# Table of Poisson's ratio, shear modulus and formation energy for crystals that contain ruthenium

For 9 crystals that contain ruthenium I calculated the Poisson's ratio, shear modulus and formation energy with MACE-MPA-0, using MACE, and collected the results below.

```
crystal,Poisson's ratio,shear modulus (GPa),formation energy (eV/atom)
Co2PtRuSi8 (P2/m),0.407,32.81,-0.4255
Ca3Ru2O7 (I4/mmm),0.363,45.99,-2.0475
CoNiRu2Si8 (C2/m),0.375,47.92,-0.3770
KLaRu2O6 (P4/mmm),0.352,56.88,-1.8419
LaRu3As2 (P6/mmm),0.294,73.67,-0.4842
Sr2ScRuO6 (Fm-3m),0.283,75.91,-2.6127
TiTa5Ru6 (P2/m),0.331,92.03,-0.4272
Co3Ru (Cu3Au type),0.271,112.25,0.1509
RuSi (CsCl type),0.329,119.16,-0.6383
```

The shear modulus runs from 32.81 GPa for Co2PtRuSi8 up to 119.16 GPa for RuSi. Shear modulus and Poisson's ratio tend to move in opposite directions here. The crystals with a higher shear modulus mostly show a lower Poisson's ratio. Compare TiTa5Ru6 and LaRu3As2: TiTa5Ru6 has a shear modulus of 92.03 GPa and LaRu3As2 one of 73.67 GPa, so TiTa5Ru6 has the higher shear modulus. Its Poisson's ratio is higher, though: 0.331 for TiTa5Ru6, 0.294 for LaRu3As2. Not all of these crystals are necessarily makeable, and these calculations can't settle that. Some exist only on paper.